### Table: outward shift of the neighbours and defect formation energy for point defects in crystals that contain tungsten

Below are the outward shift of the neighbours and defect formation energy of 10 point defects in crystals that contain tungsten. None of these numbers comes from experiment. They were all calculated in UPET at the PET-OMat-S level.

```
crystal	crystal structure	defect	mean outward shift of neighbours (Å)	defect formation energy (eV)
TaW2C3	P-6m2	Ta-on-W antisite, cell of 24 atoms	0.03	-0.1
TaW6Mo	R-3m	Mo-on-W antisite (next to 3 Mo, 1 Ta and 4 W), cell of 32 atoms	0.00	0.0
Al5NiW2	P4/mmm	Al-on-W antisite (next to 8 Al and 4 Ni), cell of 32 atoms	-0.02	0.1
CrW2MoN4	P3m1	W vacancy (site 1 of 2), cell of 31 atoms	0.04	0.4
NbW2CN2	P3m1	C-on-N antisite (next to 3 Nb and 3 W), cell of 24 atoms	-0.01	0.5
WSiGe	I4mm	Ge-on-Si antisite, cell of 27 atoms	0.02	0.6
TaWMoP3	Amm2	W-on-Ta antisite, cell of 30 atoms	-0.02	1.0
W	bcc	W vacancy, cell of 31 atoms	-0.03	3.3
WMoSi4	Cmmm	W vacancy, cell of 47 atoms	-0.05	3.6
Ta3W4	R3	W vacancy (site 2 of 2), cell of 34 atoms	-0.04	3.9
```

- The outward shift of the neighbours and the defect formation energy tend to move in opposite directions in this table. A crystal with a larger outward shift of the neighbours will most often have a lower defect formation energy. A few may break the pattern.
- The trend does not hold for every pair. Compare the Ge-on-Si antisite in WSiGe with the Al-on-W antisite in Al5NiW2. The outward shift of the neighbours of the Ge-on-Si antisite in WSiGe is 0.02 Å, that of the Al-on-W antisite in Al5NiW2 is -0.02 Å. But the defect formation energy of the Ge-on-Si antisite in WSiGe is higher, at 0.6 eV against 0.1 eV.
- We see the same kind of exception for the W vacancy in CrW2MoN4 and the Mo-on-W antisite in TaW6Mo. The outward shift of the neighbours is larger for the W vacancy in CrW2MoN4 (0.04 Å) than for the Mo-on-W antisite in TaW6Mo (0.00 Å). The defect formation energy does not follow. It is higher for the W vacancy in CrW2MoN4 (0.4 eV) than for the Mo-on-W antisite in TaW6Mo (0.0 eV).
- Which crystal has the highest defect formation energy? It is the W vacancy in Ta3W4, at 3.9 eV. The lowest belongs to the Ta-on-W antisite in TaW2C3, at -0.1 eV.

Each defect is neutral. The energy counts atoms as taken from or given to the pure elements.